Band gaps of crystals that contain cadmium

Below are 19 crystals that contain cadmium with their band gaps. The values come from HSE06@PBE calculations run in GPAW. The structures were relaxed with a different method, PBEsol, before these calculations. The mean atomic mass is not a calculated result. It follows from the chemical formula.

```
crystal,band gap (eV),mean atomic mass (u)
CdSnSeS (R3m),1.1,85.54
Zn2CdHgSe4 (Pm),1.1,94.96
CdHgS2 (Pmn2_1),1.2,94.28
Cd6Te3SeS2 (Cm),1.2,100.03
Cd4Se3S (Cm),1.5,89.83
Cd3SeS2 (I-4m2),1.8,80.05
CaMg2CdI2N2 (Cmm2),1.9,60.36
Zn2Cd2SeS3 (Cm),2.1,66.34
Na2CdSnSe4 (I-42m),2.2,74.12
ZnCdRh4O8 (F-43m),2.4,51.24
Mg3ZnCd2Se6 (Cm),2.4,69.75
Mg5Cd3Te8 (P222),2.5,92.47
Cs2ZnCdO3 (Pc),2.5,70.23
BeCd2S3 (P3m1),2.6,55.00
CsYCdSe3 (Cmcm),3.1,95.19
CdMoSiO6 (P312),3.6,36.94
Mg4ZnCdO6 (P2/m),4.1,30.92
Li2CdSiO4 (Pmn2_1),4.6,27.30
LiCdPO4 (Pnma),5.1,30.62
```

The mean atomic mass of CdHgS2 is 94.28 u, close to the 95.19 u of CsYCdSe3. The band gap, however, is 1.2 eV for CdHgS2 and 3.1 eV for CsYCdSe3. Where the mean atomic mass is higher, the band gap is mostly smaller.

CsYCdSe3 and CaMg2CdI2N2 go against this. Although CsYCdSe3 has the higher mean atomic mass of the two (95.19 u and 60.36 u), its band gap of 3.1 eV is larger than the 1.9 eV of CaMg2CdI2N2. The mean band gap is 3.7 eV for the 6 crystals that contain oxygen and 1.9 eV for all others.